Here are maximum atomic spin moment, density of states near the Fermi level and degree of spin polarisation near the Fermi level for 9 crystals that contain silicon. None of these are measured. They were calculated with SCAN in VASP 6.6.1. The mean atomic mass does not depend on the method. It follows from the formula.

| crystal | structure | mean atomic mass (u) | max. spin moment of an atom (μB) | DOS within 0.2 eV of the Fermi level (states/eV per atom) | degree of spin polarisation (%) |
|---|---|---|---|---|---|
| TiSi2 | fluorite | 35 | 0.667 | 0.61 | 26.51 |
| Fe3Si | Fm-3m | 49 | 2.550 | 0.72 | 35.83 |
| CoSi | CsCl type | 44 | 0.933 | 0.32 | 43.11 |
| Hf2RuSiN4 | Pmmm | 68 | 1.252 | 0.18 | 44.77 |
| VFe2Si | Heusler | 48 | 0.690 | 0.75 | 88.46 |
| V2CoNiSi2 | R3m | 46 | 0.906 | 0.73 | 90.64 |
| V2NiPtSi2 | R3m | 69 | 1.671 | 0.49 | 96.59 |
| V2NiIrSi2 | R3m | 68 | 1.060 | 0.58 | 99.10 |
| MnFe2Si | Heusler | 49 | 2.825 | 0.90 | 99.92 |

Crystals with a larger maximum atomic spin moment mostly have a higher mean atomic mass as well. Compare Fe3Si with Hf2RuSiN4. Fe3Si has the larger maximum atomic spin moment: 2.550 μB against 1.252 μB. Its mean atomic mass is lower, though: 49 u against 68 u. The mean maximum atomic spin moment is 2.022 μB for the 3 crystals that contain iron, and 1.082 μB for the others. The maximum atomic spin moment ranges from 0.667 μB for TiSi2 to 2.825 μB for MnFe2Si.